**Calculated minimum direct gap, ionisation energy and electron affinity in sheets that contain cadmium**

The table lists minimum direct gap, ionisation energy and electron affinity for 8 sheets that contain cadmium. All values were calculated with PBE0@PBE in GPAW. These calculations start from structures relaxed with PBE+D3(BJ).

| crystal | form | minimum direct gap (eV) | ionisation energy (eV) | electron affinity (eV) |
|---|---|---|---|---|
| CdPbTe2 | 2 layers | 2.022 | 6.040 | 4.13 |
| CdSbSe3 | single layer | 2.298 | 6.598 | 4.30 |
| MgCdI4 | 2 layers | 4.202 | 7.266 | 3.31 |
| CdBiClO2 | single layer | 5.095 | 8.181 | 3.16 |
| ZnCdCl4 | 3 layers | 5.955 | 9.199 | 3.24 |
| CdMoTeO6 | single layer | 5.593 | 9.321 | 3.86 |
| MgCdCl4 | single layer | 6.496 | 9.332 | 2.84 |
| CdCl2 | 2 layers | 5.806 | 9.341 | 3.54 |

The table shows a tendency. As the minimum direct gap grows, the ionisation energy mostly grows as well. The tendency fails for ZnCdCl4 and CdMoTeO6. The minimum direct gap is 5.955 eV for ZnCdCl4 and 5.593 eV for CdMoTeO6. The ionisation energy is 9.199 eV for ZnCdCl4 and 9.321 eV for CdMoTeO6, so that of ZnCdCl4 is lower. Of the crystals in the table, CdCl2 has the highest ionisation energy, at 9.341 eV. The lowest ionisation energy belongs to CdPbTe2, at 6.040 eV. Crystals that contain chlorine number 4. Their ionisation energy averages 9.013 eV. The rest average 7.306 eV.